Substitution energy, density of states near the Fermi level and distance to the site's neighbours across a set of point defects in crystals that contain zirconium

Each row of the table is one of 19 point defects in crystals that contain zirconium, and the columns give the substitution energy, density of states near the Fermi level and distance to the site's neighbours. These numbers were not measured but calculated, with PBEsol in the unnamed plane-wave code.

```
crystal      crystal structure                                                                defect  substitution energy (eV)  DOS within 0.4 eV of the Fermi level (states/eV per atom)  mean distance to neighbours (Å)
ZrHfC2                    R-3m                                             F-doped, cell of 28 atoms                      -3.0                                                       0.20                           2.4502
ZrVN2                    P-3m1  Nb-doped, −4.5% biaxial strain in the (0001) plane, cell of 36 atoms                       0.0                                                       0.52                           2.2495
Zr2W2C3                    R3m                                             B-doped, cell of 28 atoms                       0.1                                                       0.36                           2.2691
Zr2Rh                   I4/mcm                                            Pd-doped, cell of 24 atoms                       0.2                                                       1.24                           2.7983
ZrTiTe2N                     –                                     Hf-doped, sheet, cell of 35 atoms                       0.2                                                       0.45                           2.2346
ZrTiSi4                   Amm2                                            As-doped, cell of 30 atoms                       0.4                                                       0.32                           2.7638
ZrHfN2                  P4/mmm      F-doped, +1% biaxial strain in the (001) plane, cell of 32 atoms                       0.6                                                       0.32                           2.4630
ZrPdAs                   P-62m                                            Ti-doped, cell of 27 atoms                       0.7                                                       0.61                           2.8954
Zr2Ta5C7                  C2/m                                             V-doped, cell of 28 atoms                       0.9                                                       0.32                           2.2135
ZrAl3                   I4/mmm                                            Ta-doped, cell of 32 atoms                       1.1                                                       0.28                           2.8566
Zr2NbC2N                 P-3m1                                             W-doped, cell of 24 atoms                       1.3                                                       0.28                           2.2231
Zr2CN                   P4/mmm                                            Cl-doped, cell of 32 atoms                       1.3                                                       0.29                           2.5067
Zr2InN                P6_3/mmc                                             C-doped, cell of 32 atoms                       1.5                                                       0.39                           2.2666
Zr3NbN4                   Cmmm                                             C-doped, cell of 32 atoms                       1.6                                                       0.35                           2.2453
ZrNbN2                   P-6m2                                             C-doped, cell of 36 atoms                       1.7                                                       0.38                           2.2315
Zr5S8                     R-3m                                            Te-doped, cell of 52 atoms                       1.8                                                       0.41                           2.8310
ZrZn4Sb2As2             P4/mmm                                            Bi-doped, cell of 36 atoms                       2.6                                                       0.26                           3.0352
ZrTi4N5                   I4/m                                            Mo-doped, cell of 40 atoms                       2.9                                                       0.41                           2.1853
ZrHf3Ti2N6                C2/m                                            Ru-doped, cell of 24 atoms                       4.8                                                       0.36                           2.2048
```

It is natural to ask whether the substitution energy and the distance to the site's neighbours are linked. For the crystals in this table, there is no clear sign that they are. Of all the crystals in the table, Ru-doped ZrHf3Ti2N6 has the highest substitution energy, at 4.8 eV, and F-doped ZrHfC2 has the lowest substitution energy, at -3.0 eV. For these defects, which are all neutral, the energies are based on exchanging atoms with the pure elements.